Table of maximum gap near the Fermi level and defect formation energy for point defects in crystals that contain chlorine

The table covers 11 point defects in crystals that contain chlorine. Their maximum gap near the Fermi level and defect formation energy were obtained from calculations with LDA in VASP 6.6.1.

```
crystal   crystal structure                                                                  defect  max. gap near the Fermi level (eV)  defect formation energy (eV)
Li3ClO                Pm-3m                                             O vacancy, cell of 39 atoms                                 2.9                         7.447
CrClO                     –                                      O vacancy, sheet, cell of 23 atoms                                 0.4                         5.250
CaClF                P4/nmm  Cl vacancy, +0.75% biaxial strain in the (001) plane, cell of 23 atoms                                 4.3                         4.853
Li6BrCl5               P2/m                              Li vacancy (site 4 of 4), cell of 23 atoms                                 6.1                         4.642
Ba4ICl7                  Pm                              Cl vacancy (site 6 of 7), cell of 23 atoms                                 3.5                         4.549
TiBrCl               P4/nmm                                            Cl vacancy, cell of 23 atoms                                 0.3                         3.501
CsICl2                 R-3m                                            Cl vacancy, cell of 31 atoms                                 1.2                         2.031
Na3ClO                Pm-3m                                       Li interstitial, cell of 36 atoms                                 2.1                         1.341
Cs2SnCl6              Fm-3m                                        H interstitial, cell of 37 atoms                                 1.8                         0.896
Na2BrCl                R-3m                                     Cl-on-Br antisite, cell of 28 atoms                                 4.2                        −0.326
La2I3Cl3               Amm2                                        O interstitial, cell of 25 atoms                                 1.6                        −0.980
```

In this set, knowing the maximum gap near the Fermi level gives no useful indication of the defect formation energy. The Li vacancy in Li6BrCl5 marks the upper end of the maximum gap near the Fermi level range with 6.1 eV, and the Cl vacancy in TiBrCl the lower end with 0.3 eV. The energies refer to neutral defects and to atoms taken from or given to the pure elements.